The 11 crystals that contain germanium in the table are listed with their degree of spin polarisation near the Fermi level and density of states near the Fermi level. These were obtained from calculations with PBEsol in FLEUR. The crystal structures had been relaxed with r2SCAN beforehand. Unlike the other columns, the mean atomic mass is fixed by the chemical formula.

| crystal | structure | mean atomic mass (u) | degree of spin polarisation (%) | DOS within 0.2 eV of the Fermi level (states/eV per atom) |
|---|---|---|---|---|
| TiCoGe | P-62m | 59.8 | 4.46 | 0.90 |
| Mn3Ge | P6_3/mmc | 59.4 | 5.99 | 1.18 |
| MnPtGe | P4_2/mmc | 107.5 | 10.03 | 0.50 |
| Fe2CoGe | F-43m | 60.8 | 17.19 | 0.53 |
| Ni2Ru2SiGe | P4mm | 70.0 | 21.59 | 1.15 |
| VPt4Ge | P-6m2 | 150.6 | 30.40 | 0.95 |
| FeCo3Ge | Cmcm | 61.1 | 44.58 | 0.82 |
| Co2ReGe | Heusler | 94.2 | 48.67 | 1.75 |
| Mn3Ge | Cu3Au type | 59.4 | 54.94 | 1.17 |
| MnCo2Ge | Heusler | 61.4 | 96.80 | 0.33 |
| CrCo2Ge | Heusler | 60.6 | 98.74 | 0.63 |

For these crystals, the degree of spin polarisation near the Fermi level gives no clear indication of the density of states near the Fermi level. In the table, CrCo2Ge has the highest degree of spin polarisation near the Fermi level, at 98.74 %, and TiCoGe has the lowest degree of spin polarisation near the Fermi level, at 4.46 %.